**Calculated values: mean nearest-neighbour distance and density of crystals that contain gallium**

The table lists the calculated mean nearest-neighbour distance and density of 10 crystals that contain gallium, obtained with SevenNet-l3i5 in SevenNet. Unlike the other columns, the mean atomic mass follows directly from the formula.

```
crystal     structure  mean nearest-neighbour distance (Å)  density (g/cm³)  mean atomic mass (u)
Al3GaO6            Cm                                1.812              4.1                    25
Ga3AsPN          P3m1                                2.201              4.9                    55
CsGaSeO          Pmm2                                2.309              4.7                    74
ScGaN2           Imma                                2.180              5.5                    36
Al2GaAs2P        P3m1                                2.428              3.7                    51
GaIn2AsN4         I-4                                2.042              6.2                    54
GaFe3        P6_3/mmc                                2.491              8.1                    59
Ga5As2PN2          Cm                                2.131              5.3                    56
AlGa3Au2        Pn-3m                                2.673              8.9                   105
Al2Ga2As3P       Fmm2                                2.421              4.1                    56
```

The mean nearest-neighbour distance ranges from 1.812 Å for Al3GaO6 to 2.673 Å for AlGa3Au2. Crystals with a larger mean nearest-neighbour distance tend to have a higher mean atomic mass. Al2GaAs2P runs against this tendency: its mean nearest-neighbour distance is larger than that of Ga5As2PN2 (2.428 Å vs. 2.131 Å), but its mean atomic mass is lower (51 u vs. 56 u).

These results say nothing about whether each crystal can be made, and some of them have only been proposed on paper.